### Point defects in crystals that contain titanium: computed distance to the site's neighbours and density of states near the Fermi level

The table below lists the distance to the site's neighbours and density of states near the Fermi level of 11 point defects in crystals that contain titanium, calculated with r2SCAN in the unnamed code.

\begin{tabular}{lrrrr}
\hline
crystal & crystal structure & defect & mean distance to neighbours (Å) & DOS within 0.4 eV of the Fermi level (states/eV per atom) \\
\hline
TiTaC2 & R-3m & V-doped, cell of 32 atoms & 2.169 & 0.30 \\
Ti2CN & R-3m & 14.3\% O & 2.210 & 0.32 \\
TiTaNbC3 & P3m1 & Mo-doped, cell of 24 atoms & 2.214 & 0.33 \\
Ti6CN5 & C2/m & 10\% O & 2.192 & 0.38 \\
TiTaSi4 & Amm2 & 8.33\% Ge & 2.616 & 0.40 \\
TiAl3 & I4/mmm & 8.33\% Hg & 2.848 & 0.41 \\
Ti2GaN & P6\_3/mmc & Si-doped, cell of 32 atoms & 2.859 & 0.42 \\
Ti2SbP & P6\_3/mmc & Sn-doped, cell of 32 atoms & 2.841 & 0.51 \\
TiAg & P4/nmm & Ta-doped, cell of 32 atoms & 2.885 & 0.58 \\
Ti2TaCo3 & Cm & 25\% Nb & 2.721 & 0.89 \\
Ti3In & P6\_3/mmc & Sn-doped, cell of 24 atoms & 2.936 & 1.06 \\
\hline
\end{tabular}

Where a crystal has a higher density of states near the Fermi level than another, its distance to the site's neighbours is in most cases larger as well. An exception is found for Ti2TaCo3 with 25% Nb and Si-doped Ti2GaN: Ti2TaCo3 with 25% Nb has the higher density of states near the Fermi level of the two (0.89 states/eV per atom against 0.42 states/eV per atom), yet its distance to the site's neighbours is smaller (2.721 Å against 2.859 Å).